Below are work function and density of states near the Fermi level of 15 films with (010) faces. The values come from PBEsol calculations run in CP2K 2026.2. All structures were relaxed with r2SCAN before these calculations.

| crystal | crystal structure | film | work function (eV) | DOS within 0.2 eV of the Fermi level (states/eV per atom) |
|---|---|---|---|---|
| ZrHfTiN3(010) | Imm2 | 6.7 Å | 2.47 | 0.38 |
| Hf2NbVN4(010) | Cm | 6.2 Å | 3.52 | 0.42 |
| TiTaAl3Co(010) | Amm2 | 3.7 Å | 3.72 | 0.93 |
| TiNbCN(010) | C2/m | 6.1 Å | 3.85 | 0.46 |
| HfTa2NbC4(010) | C2/m | 6.3 Å | 4.18 | 0.44 |
| TaNbC2(010) | C2/m | 6.3 Å | 4.28 | 0.41 |
| NiPdSiGe(010) | Pmc2_1 | 17.8 Å | 4.30 | 0.43 |
| Mo2Si3Ge(010) | Amm2 | 6.8 Å | 4.34 | 0.66 |
| Ta2WMoSi8(010) | Cmm2 | 12.0 Å | 4.44 | 0.44 |
| PdIrGe2(010) | Pmc2_1 | 18.6 Å | 4.46 | 0.22 |
| Ta5NbC3N3(010) | Amm2 | 4.5 Å | 4.63 | 0.97 |
| NiPdSi2(010) | Pmmn | 9.9 Å | 4.77 | 0.34 |
| WMo2(010) | Fmmm | 4.4 Å | 4.77 | 1.00 |
| NiPt3Si4(010) | P2_1/m | 8.8 Å | 5.06 | 0.36 |
| HfVO4(010) | Cmmm | 6.6 Å | 5.25 | 0.33 |

The table gives no clear connection between density of states near the Fermi level and work function.